Crystals of space group P2_1/c: density and mean nearest-neighbour distance from calculation

For 10 crystals of space group P2_1/c, the density and mean nearest-neighbour distance were calculated with PBE+D3(BJ) in the unnamed code, and the table gathers the results. Unlike the other columns, the mean atomic mass comes straight from the formula rather than from the calculations.

```
crystal,density (g/cm³),mean atomic mass (u),mean nearest-neighbour distance (Å)
BiBr3,5.22,112,2.8852
HfSe2,8.34,112,2.6661
NbCoTe2,7.96,102,2.5383
HfO2,10.02,70,2.0804
TaCl5,3.35,60,2.2918
ZrS2,4.36,52,2.5379
As2O3,4.17,40,1.8123
PCl5,1.98,35,2.0767
SiS2,2.28,31,2.1382
CrF2,3.76,30,1.9781
```

At the top stands HfO2, whose density of 10.02 g/cm³ is the highest in the table. At the other end lies PCl5, at 1.98 g/cm³. As a rule, though not without exceptions, the mean atomic mass is higher where the density is higher.

The rule does not hold for every pair. HfO2 has a higher density than BiBr3 (10.02 g/cm³ against 5.22 g/cm³), yet a lower mean atomic mass (70 u against 112 u). Although its atoms are heavier, BiBr3 is less dense than HfO2. Its volume per atom of 35.7 Å³, against 11.6 Å³ for HfO2, accounts for this fully, since density is mean atomic mass over volume per atom. As2O3 and TaCl5 also go against the trend: As2O3 has the higher density, 4.17 g/cm³ against 3.35 g/cm³, yet its mean atomic mass is lower than that of TaCl5, 40 u against 60 u. TaCl5 has heavier atoms than As2O3, yet it is the less dense crystal. The explanation lies in the volume per atom, 29.6 Å³ for TaCl5 and 15.8 Å³ for As2O3. Dividing the mean atomic mass by this larger volume gives TaCl5 the lower density.